### Computed density and volume per atom for crystals that contain selenium

Using VASP with rVV10, we computed the density and volume per atom of 13 crystals that contain selenium, and the table reports the results.

```
crystal,density (g/cm³),volume per atom (Å³)
WSnSe2S2 (P-6m2),6.52,22.280
Sc2Ge2Se2S3 (P3m1),4.00,22.563
WSeS (P-6m2),8.16,20.011
SnSeS (P-6m2),5.20,24.464
In2Se3 (P-3m1),5.72,27.110
GeSe (NiAs type),5.19,24.232
Ge4TeSeO2 (Pm),4.93,22.260
GeSe (R-3m),4.98,25.298
PdSe2 (P2_1/c),6.40,22.852
GeSnSe2 (R-3m),5.54,26.187
PtWSe4 (P2/m),8.45,22.750
W2Te3Se (P-3m1),9.03,25.415
PtMoSe4 (P2/m),7.50,22.395
```

- Within this table, the volume per atom and the density show no clear relation.
- The density is the mean atomic mass divided by the volume per atom. With the mass in u and the volume in Å³, multiplying this ratio by 1.6605 gives the density in g/cm³.
- Although the volume per atom of Ge4TeSeO2 (22.260 Å³) is close to that of PtMoSe4 (22.395 Å³), their densities differ clearly, at 4.93 g/cm³ and 7.50 g/cm³.
- The density ranges from 4.00 g/cm³ for Sc2Ge2Se2S3 to 9.03 g/cm³ for W2Te3Se.